## Results for oxygen interstitials: defect formation energy and maximum shift of a host atom

This table collects calculated defect formation energy and maximum shift of a host atom for 17 oxygen interstitials. The calculations used SevenNet-l3i5 and were carried out in SevenNet 0.13.0.

| crystal | crystal structure | defect | defect formation energy (eV) | max. shift of a host atom (Å) |
|---|---|---|---|---|
| Ti8C5 | R-3m | O interstitial, cell of 27 atoms | −4.7 | 0.07 |
| Li3Al2Pd3 | Pmm2 | O interstitial, cell of 33 atoms | −4.2 | 0.23 |
| Zr | fcc | O interstitial, cell of 28 atoms | −3.2 | 0.04 |
| SiGe2 | Pm | O interstitial, cell of 25 atoms | −2.3 | 0.35 |
| SiGe2Pb | P-4m2 | O interstitial, cell of 33 atoms | −2.1 | 0.62 |
| Ta3Sb | Pm-3n | O interstitial, cell of 33 atoms | −1.8 | 0.16 |
| PdPtSi2 | Pmn2_1 | O interstitial, cell of 33 atoms | −0.9 | 0.66 |
| CsCu4S3 | P4/mmm | O interstitial, cell of 33 atoms | −0.8 | 0.21 |
| MgSe | rock salt | O interstitial, cell of 33 atoms | −0.7 | 0.78 |
| Cu | P6_3/mmc | O interstitial, cell of 37 atoms | 0.2 | 0.17 |
| LaAgO2 | R-3m | O interstitial, cell of 29 atoms | 0.8 | 0.27 |
| NaBr | rock salt | O interstitial, cell of 33 atoms | 0.9 | 0.59 |
| Ta2O5 | Cmmm | O interstitial, cell of 29 atoms | 1.0 | 0.74 |
| Mg4ZrTiO8 | C2/m | O interstitial, cell of 29 atoms | 1.7 | 0.77 |
| TiSi3O8 | P2/m | O interstitial, cell of 49 atoms | 1.9 | 0.86 |
| MgZn5O6 | P3m1 | O interstitial, cell of 37 atoms | 1.9 | 0.81 |
| YTaO4 | P2/c | O interstitial, cell of 25 atoms | 1.9 | 0.87 |

There is a positive tendency: where the maximum shift of a host atom is larger, the defect formation energy is usually higher. The O interstitial in SiGe2Pb is an exception to this: its maximum shift of a host atom is larger than that of the O interstitial in Cu (0.62 Å against 0.17 Å), yet its defect formation energy is lower (−2.1 eV against 0.2 eV). The 3 crystals that contain magnesium have a mean maximum shift of a host atom of 0.79 Å, against 0.42 Å for the others. All defects are neutral. Their energies refer to atoms exchanged with the pure elements.